# Outward shift of the neighbours, maximum shift of a host atom and defect formation energy of point defects in crystals that contain selenium: Calculated Values

Calculated with r2SCAN+D4 in the unnamed plane-wave code, the outward shift of the neighbours, maximum shift of a host atom and defect formation energy of 8 point defects in crystals that contain selenium are collected in the table below.

| crystal | crystal structure | defect | mean outward shift of neighbours (Å) | max. shift of a host atom (Å) | defect formation energy (eV) |
|---|---|---|---|---|---|
| Zn3CdTe2SeS | Cm | Se-on-Te antisite, cell of 32 atoms | -0.133 | 0.146 | -0.59 |
| In4TeSe2S | P3m1 | Se-on-S antisite (site 1 of 2), cell of 48 atoms | 0.055 | 0.058 | 0.09 |
| Ga8Se5S3 | P3m1 | Se-on-S antisite (site 1 of 3), cell of 48 atoms | 0.058 | 0.061 | 0.23 |
| Zn4SeS3 | P-43m | Se-on-S antisite, cell of 32 atoms | 0.088 | 0.088 | 0.43 |
| In4Te2SeS | P3m1 | Te vacancy (site 1 of 2), cell of 31 atoms | -0.332 | 0.347 | 2.11 |
| Zn2Cd2SeS3 | P3m1 | Se vacancy (next to 4 Cd), cell of 47 atoms | -0.563 | 0.583 | 2.13 |
| InCuSe2 | P-4m2 | Se vacancy, cell of 31 atoms | 0.042 | 0.566 | 2.33 |
| Zn3Ga2Se6 | R3 | Ga vacancy (site 2 of 2), cell of 43 atoms | -0.156 | 0.187 | 4.64 |

In most pairs, the crystal with the larger maximum shift of a host atom has the smaller outward shift of the neighbours. The tendency fails for the Se-on-S antisite in Zn4SeS3 and the Se-on-S antisite in In4TeSe2S. Although the Se-on-S antisite in Zn4SeS3 has the larger maximum shift of a host atom, 0.088 Å against 0.058 Å, its outward shift of the neighbours of 0.088 Å is larger than the 0.055 Å of the Se-on-S antisite in In4TeSe2S. The largest maximum shift of a host atom in the table belongs to the Se vacancy in Zn2Cd2SeS3, at 0.583 Å, and the smallest to the Se-on-S antisite in In4TeSe2S, at 0.058 Å.

The defects are neutral. Their energies refer to atoms exchanged with the pure elements.